Minimum direct gap, layer spacing, energy above the bulk and ionisation energy across sheets that contain selenium

7 sheets that contain selenium listed. Their minimum direct gap, layer spacing, energy above the bulk and ionisation energy were calculated with LDA, run in CP2K 2026.2.

| crystal | form | minimum direct gap (eV) | layer spacing (Å) | energy above the bulk (J/m²) | ionisation energy (eV) |
|---|---|---|---|---|---|
| AlSe | 5 layers | 2.14 | 5.362 | 0.173 | 4.87 |
| ZrSe2 | 2 layers | 0.98 | 6.000 | 0.259 | 5.63 |
| Ga3Te2Se | 2 layers | 1.29 | 7.296 | 0.184 | 5.16 |
| Al2TeSe | 3 layers | 1.64 | 8.283 | 0.149 | 5.19 |
| InBiSe3 | 2 layers | 0.36 | 9.233 | 0.232 | 5.70 |
| Bi2TeSe2 | 3 layers | 0.54 | 9.492 | 0.311 | 5.56 |
| Bi2Te2Se | 3 layers | 0.38 | 9.888 | 0.270 | 5.25 |

Where the minimum direct gap is larger, the ionisation energy is mostly lower. ZrSe2 is an exception with respect to Bi2Te2Se. Its minimum direct gap is larger (0.98 eV against 0.38 eV), but its ionisation energy is higher (5.63 eV against 5.25 eV). The 3 crystals that contain bismuth average 5.50 eV in ionisation energy. The others average 5.21 eV. InBiSe3 has the highest ionisation energy in the table, 5.70 eV. AlSe has the lowest, 4.87 eV.